Calculated elastic constant C11, elastic constant C12 and shear modulus of crystals of four elements

The following table reports calculated elastic constant C11, elastic constant C12 and shear modulus for 10 crystals of four elements, obtained with PBEsol in VASP 6.6.1.

| crystal | C11 (GPa) | C12 (GPa) | shear modulus (GPa) |
|---|---|---|---|
| BaSr2Ti3O9 (P-3m1) | 340.00 | 106 | 116.16 |
| ScInAg2O4 (P-3m1) | 189.46 | 71 | 35.63 |
| MgIn4CdO8 (F-43m) | 188.96 | 117 | 51.06 |
| SrAlGeH (P3m1) | 144.55 | 38 | 42.28 |
| CaMg2BiN (P4/mmm) | 125.12 | 61 | 53.58 |
| ZnCdC2N4 (R-3m) | 120.39 | 76 | 23.86 |
| K2ZnCdP2 (P-6m2) | 109.48 | 41 | 24.17 |
| CsZn4AsP2 (P4/mmm) | 103.86 | 16 | 25.62 |
| Rb2AlInSe4 (I-42m) | 40.65 | 11 | 13.38 |
| CsTlICl (P4mm) | 23.47 | 16 | 4.10 |

Among the crystals considered, BaSr2Ti3O9 has the highest shear modulus (116.16 GPa), whereas CsTlICl has the lowest shear modulus (4.10 GPa). The shear modulus and the elastic constant C11 are positively correlated: where the shear modulus is higher, the elastic constant C11 is usually higher too. This trend is not without exceptions. CaMg2BiN has a higher shear modulus than ScInAg2O4 (53.58 GPa against 35.63 GPa), yet its elastic constant C11 is lower (125.12 GPa against 189.46 GPa).